Table of mean nearest-neighbour distance and band gap for 18 crystals that contain nitrogen. The calculations were done in SIESTA 5.4.2 with PBE+D3. Mean atomic mass comes straight from the formula, not from the calculations.

```
crystal               mean nearest-neighbour distance (Å)  mean atomic mass (u)  band gap (eV)
Ga3InN4 (P-43m)                                    2.0058                  47.5            1.0
AlIn2N3 (P3m1)                                     2.0347                  49.8            0.2
MgSnN2 (P3m1)                                      2.0747                  42.8            0.0
Zn4Si2GeSnN8 (P1)                                  1.8715                  38.8            1.9
InAlN2 (R3m)                                       1.9643                  42.5            0.9
H4BrN (P-43m)                                      1.2804                  16.3            4.4
InN (zinc blende)                                  2.1933                  64.4            0.0
GaInN2 (Cm)                                        2.0244                  53.1            0.4
Al4PN3 (P-43m)                                     2.0010                  22.6            0.0
GaIn3N4 (P-43m)                                    2.0709                  58.8            0.0
InAlN2 (Cm)                                        1.9716                  42.5            1.2
LiH2N (Pccn)                                       1.3066                   5.7            3.1
Ga3In2N5 (C2)                                      2.0139                  50.9            0.6
GaAlN2 (P3m1)                                      1.9169                  31.2            2.8
LiH2N (Fddd)                                       1.2991                   5.7            3.4
LiZnN (half-Heusler)                               2.1103                  28.8            0.7
CdSiN2 (R3m)                                       1.8449                  42.1            0.0
MgGeN2 (Pna2_1)                                    1.9380                  31.2            2.5
```

- InN comes out with the largest mean nearest-neighbour distance, 2.1933 Å. The smallest mean nearest-neighbour distance belongs to H4BrN, at 1.2804 Å.
- There is a general tendency for a larger band gap to come with a smaller mean nearest-neighbour distance.
- Not every pair follows it. For Ga3InN4 the band gap is 1.0 eV and for CdSiN2 it is 0.0 eV, but the mean nearest-neighbour distance of Ga3InN4 (2.0058 Å) is larger than that of CdSiN2 (1.8449 Å).